**Calculated defect formation energy and maximum gap near the Fermi level of sulfur vacancies in crystals that contain sulfur**

Calculations with PBE in SIESTA yielded the defect formation energy and maximum gap near the Fermi level of 12 sulfur vacancies in crystals that contain sulfur, which are listed below.

```
crystal   crystal structure                                                                 defect  defect formation energy (eV)  max. gap near the Fermi level (eV)
Si2TeS3                  C2                              S vacancy (site 1 of 2), cell of 35 atoms                         2.135                                1.92
CdS                wurtzite  S vacancy, −1.6% biaxial strain in the (0001) plane, cell of 35 atoms                         1.323                                1.74
HfSn3S8                R-3m                             S vacancy (next to 3 Sn), cell of 23 atoms                         1.056                                0.38
Pb7SeS6                C2/m                              S vacancy (site 2 of 3), cell of 27 atoms                         2.208                                0.40
NaS2                  I-42d                              S vacancy (2-fold site), cell of 23 atoms                        -0.475                                1.41
SnSeS                     –                                     S vacancy, sheet, cell of 35 atoms                         1.395                                0.31
Na2SO4                 Fddd                                            S vacancy, cell of 27 atoms                        12.205                                2.02
CdZnS2                 P3m1                    S vacancy (next to 3 Cd and 1 Zn), cell of 35 atoms                         2.244                                1.90
Zn6SeS5                P3m1                              S vacancy (site 5 of 5), cell of 35 atoms                         3.705                                1.75
MgCdSeS                 R3m                                            S vacancy, cell of 27 atoms                         3.178                                1.74
Sb4Te3S3                  –                       S vacancy (3-fold site), sheet, cell of 19 atoms                         1.122                                0.34
Zn5CdS6                P3m1                              S vacancy (site 1 of 6), cell of 35 atoms                         3.849                                1.77
```

The maximum gap near the Fermi level ranges from 0.31 eV for the S vacancy in SnSeS to 2.02 eV for the S vacancy in Na2SO4. In general, a higher defect formation energy is accompanied by a larger maximum gap near the Fermi level. One departure from the trend involves the S vacancy in SnSeS and the S vacancy in NaS2: the S vacancy in SnSeS has the higher defect formation energy of the two (1.395 eV versus -0.475 eV) but the smaller maximum gap near the Fermi level (0.31 eV versus 1.41 eV). A further exception is found for the S vacancy in Zn6SeS5 and the S vacancy in Si2TeS3. Although the S vacancy in Zn6SeS5 has the higher defect formation energy (3.705 eV against 2.135 eV), its maximum gap near the Fermi level is smaller than that of the S vacancy in Si2TeS3 (1.75 eV against 1.92 eV). Comparable values of the defect formation energy (2.208 eV for the S vacancy in Pb7SeS6, 2.244 eV for the S vacancy in CdZnS2) are accompanied by distinctly different values of the maximum gap near the Fermi level (0.40 eV and 1.90 eV). Averaged over the 4 crystals that contain cadmium, the maximum gap near the Fermi level is 1.79 eV, and over the others 1.07 eV.